Here we look at 12 crystals of two elements. Their minimum direct gap and effective electron mass were calculated with r2SCAN, using VASP 6.6.1, and are collected in the table. The mean atomic mass is taken from the formula, not computed in the calculations.

| crystal | structure | minimum direct gap (eV) | electron mass (mₑ) | mean atomic mass (u) |
|---|---|---|---|---|
| ZnSe | P3m1 | 1.9 | 0.1 | 72.2 |
| CrSi2 | P6_422 | 0.8 | 0.9 | 36.1 |
| HfO2 | fluorite | 4.4 | 0.9 | 70.2 |
| GeO2 | C222_1 | 4.2 | 0.5 | 34.9 |
| Si5Ge | P-3m1 | 1.4 | 0.3 | 35.5 |
| Zn3P2 | P4_2/nmc | 0.7 | 0.2 | 51.6 |
| Si5Ge7 | C2 | 1.2 | 0.2 | 54.1 |
| CdS | wurtzite | 1.6 | 0.2 | 72.2 |
| In2O3 | Pbca | 1.7 | 0.2 | 55.5 |
| RbBr | CsCl type | 5.0 | 0.3 | 82.7 |
| Ba3P4 | Fdd2 | 0.7 | 0.8 | 76.6 |
| ZrC | P6_3mc | 1.0 | 0.4 | 51.6 |

In this table, the minimum direct gap and the mean atomic mass show no clear relation. Of the crystals in the table, 3 contain oxygen. Their mean minimum direct gap is 3.4 eV, compared with 1.6 eV for all the others.